The following table gives calculated values of the minimum direct gap, surface energy, ionisation energy and electron affinity for 8 films with (11-20) faces. All calculations were carried out with PBEsol in GPAW.

```
crystal           crystal structure    film  minimum direct gap (eV)  surface energy (J/m²)  ionisation energy (eV)  electron affinity (eV)
BaHfN2(11-20)                   R3m   5.5 Å                     0.22                  0.977                   2.780                   2.561
Mg4SiGe(11-20)                 R-3m   4.5 Å                     0.40                  0.794                   3.797                   3.398
CaLiGaAs2(11-20)               P3m1   6.2 Å                     0.73                  0.704                   4.413                   3.679
InCuO2(11-20)              P6_3/mmc   6.6 Å                     0.38                  0.914                   4.761                   4.404
Ge2SnSe3(11-20)                P3m1   4.0 Å                     1.26                  0.262                   4.835                   3.870
AlGaInAs3(11-20)               P3m1  10.3 Å                     1.08                  0.638                   5.061                   4.303
AlAs(11-20)                wurtzite  16.0 Å                     1.58                  0.741                   5.348                   3.907
Ag2BrCl(11-20)                 R-3m   3.9 Å                     1.63                  0.260                   6.005                   4.372
```

Crystals with a higher surface energy tended to have a smaller minimum direct gap. One exception was AlAs(11-20): its surface energy was higher than that of AlGaInAs3(11-20) (0.741 J/m² against 0.638 J/m²), yet its minimum direct gap, 1.58 eV, was larger than the 1.08 eV of AlGaInAs3(11-20). The surface energy ranged from 0.260 J/m² for Ag2BrCl(11-20) to 0.977 J/m² for BaHfN2(11-20).